Point defects in crystals that contain silicon: distance to the site's neighbours and change in volume per atom

Each row of the table belongs to one of 10 point defects in crystals that contain silicon and shows its distance to the site's neighbours and change in volume per atom, as VASP calculates them with SG4.

<table>
<tr><th>crystal</th><th>crystal structure</th><th>defect</th><th>mean distance to neighbours (Å)</th><th>change in volume (%)</th></tr>
<tr><td>MgCu2SiSe4</td><td>Pmn2_1</td><td>S-doped, cell of 32 atoms</td><td>2.28</td><td>-1.135</td></tr>
<tr><td>ZrNi2Si2</td><td>I4/mmm</td><td>Hf-doped, cell of 25 atoms</td><td>2.96</td><td>-0.260</td></tr>
<tr><td>ZnCuAgSiTe4</td><td>I-4</td><td>Ga-doped, cell of 32 atoms</td><td>2.62</td><td>0.238</td></tr>
<tr><td>Sr3SiO</td><td>Imma</td><td>Sn-doped, cell of 40 atoms</td><td>3.59</td><td>0.796</td></tr>
<tr><td>FeSi</td><td>CsCl type</td><td>Ge-doped, cell of 32 atoms</td><td>2.40</td><td>0.840</td></tr>
<tr><td>WSi2</td><td>P6_222</td><td>Pt-doped, cell of 27 atoms</td><td>2.63</td><td>1.592</td></tr>
<tr><td>Si7Ge</td><td>R-3m</td><td>Mg-doped, cell of 32 atoms</td><td>2.68</td><td>2.014</td></tr>
<tr><td>Ca2SiO4</td><td>I4/mmm</td><td>Ga-doped, cell of 35 atoms</td><td>1.93</td><td>3.103</td></tr>
<tr><td>NiSi</td><td>P2_13</td><td>Bi-doped, cell of 32 atoms</td><td>2.78</td><td>6.272</td></tr>
<tr><td>SiC</td><td>R3m</td><td>12.5% Se</td><td>2.87</td><td>12.978</td></tr>
</table>

The change in volume per atom does not follow the distance to the site's neighbours in any clear way here.